## Calculated mean nearest-neighbour distance, formation energy and density of crystals of space group Pmmm that contain fluorine

Table contents: mean nearest-neighbour distance, formation energy and density of 7 crystals of space group Pmmm that contain fluorine, from PBEsol calculations performed with VASP 6.6.1.

| crystal | mean nearest-neighbour distance (Å) | formation energy (eV/atom) | density (g/cm³) |
|---|---|---|---|
| Ti2NClF2 | 2.068 | -2.36 | 3.83 |
| Mn2NClF2 | 2.024 | -1.23 | 4.44 |
| NaZnHF2 | 2.021 | -1.66 | 3.85 |
| Mg3HgF8 | 2.017 | -2.95 | 4.69 |
| Mg3CdF8 | 2.011 | -3.17 | 3.85 |
| Mg3ZnF8 | 1.991 | -3.25 | 3.62 |
| TaNbO4F2 | 1.954 | -2.86 | 5.16 |

- The formation energy ranges from -3.25 eV/atom for Mg3ZnF8 to -1.23 eV/atom for Mn2NClF2.
- A higher formation energy is mostly accompanied by a larger mean nearest-neighbour distance.
- For TaNbO4F2 and Mg3CdF8 the trend does not hold: TaNbO4F2 has the higher formation energy (-2.86 eV/atom, -3.17 eV/atom for Mg3CdF8), and its mean nearest-neighbour distance of 1.954 Å is smaller than the 2.011 Å of Mg3CdF8.
- Along the series Mg3ZnF8 -3.25 eV/atom, Mg3CdF8 -3.17 eV/atom, Mg3HgF8 -2.95 eV/atom, the formation energy increases at each step down the group.
- The formation energy averages -3.12 eV/atom over the 3 entries that contain magnesium and -2.03 eV/atom over all other entries.